In this table you will find 12 point defects in crystals that contain bismuth. I computed their maximum shift of a host atom and defect formation energy with PET-OMat-S, running UPET.

| crystal | crystal structure | defect | max. shift of a host atom (Å) | defect formation energy (eV) |
|---|---|---|---|---|
| NaBi | P4/mmm | Bi interstitial, cell of 33 atoms | 1.11 | 1.7 |
| Ca6BiPCl6 | P4/mmm | P-on-Cl antisite (site 3 of 3), cell of 28 atoms | 0.06 | 4.5 |
| BiSbTe2Se | – | Se vacancy (next to 2 Bi and 4 Sb), sheet, cell of 19 atoms | 0.29 | 2.0 |
| LaPtBi | half-Heusler | Bi interstitial, cell of 25 atoms | 0.17 | 2.7 |
| Li3YBi2 | P-3m1 | Li vacancy (14-fold site), cell of 35 atoms | 0.16 | 0.8 |
| Bi2SeO2 | I4/mmm | Bi interstitial, cell of 26 atoms | 1.13 | 5.3 |
| Sc2Ni2BiSb | R3m | Sb-on-Sc antisite (10-fold site), cell of 24 atoms | 0.07 | 3.0 |
| InBiO3 | R32 | Bi-on-In antisite, cell of 30 atoms | 0.32 | 0.8 |
| Li2NbBiO6 | R3 | Bi interstitial, cell of 41 atoms | 3.27 | −3.0 |
| PbBi2Se4 | – | Se vacancy (3-fold site), sheet, cell of 27 atoms | 0.17 | 1.7 |
| Au2Bi | cubic Laves | Au vacancy, cell of 23 atoms | 0.09 | 0.6 |
| Bi4Te5Se | – | Te vacancy (site 2 of 3), sheet, cell of 19 atoms | 0.14 | 1.4 |

If there is a connection between defect formation energy and maximum shift of a host atom in these crystals, the table does not show it clearly. The defects are neutral, and their energies are for atoms exchanged with the pure elements.